# Calculated surface energy and mean nearest-neighbour distance for films that contain cobalt

This table holds calculated surface energy and mean nearest-neighbour distance for 13 films that contain cobalt. The method was MACE-MPA-0, run in MACE.

```
crystal,crystal structure,film,surface energy (J/m²),mean nearest-neighbour distance (Å)
Hf3CoPd2Ge3(010),Amm2,17.7 Å,1.96,2.5701
CoSn(10-10),P6/mmm,7.5 Å,1.26,2.5405
Co3Mo(0001),P6_3/mmc,6.0 Å,2.53,2.4974
NbCoPb(110),half-Heusler,4.2 Å,1.24,2.4844
FeCo2Pt(110),Pmmm,4.2 Å,1.76,2.4810
CoNiPd(11-20),P3m1,3.9 Å,1.85,2.4082
Al2Co(11-20),CdI2 type,6.9 Å,1.57,2.3619
CoNiSiGe(001),P2_1,4.6 Å,1.13,2.3532
MnCoSi(100),Pnma,11.2 Å,2.27,2.3158
CoNiSi4(110),I4_1/amd,7.5 Å,1.40,2.3052
CoP(001),Pnma,10.9 Å,1.64,2.1867
CoNiB2(100),Pmn2_1,5.9 Å,2.57,1.9273
CoCuO4(100),Cmmm,9.1 Å,0.65,1.8433
```

Knowing the surface energy of a crystal here does not help to guess its mean nearest-neighbour distance.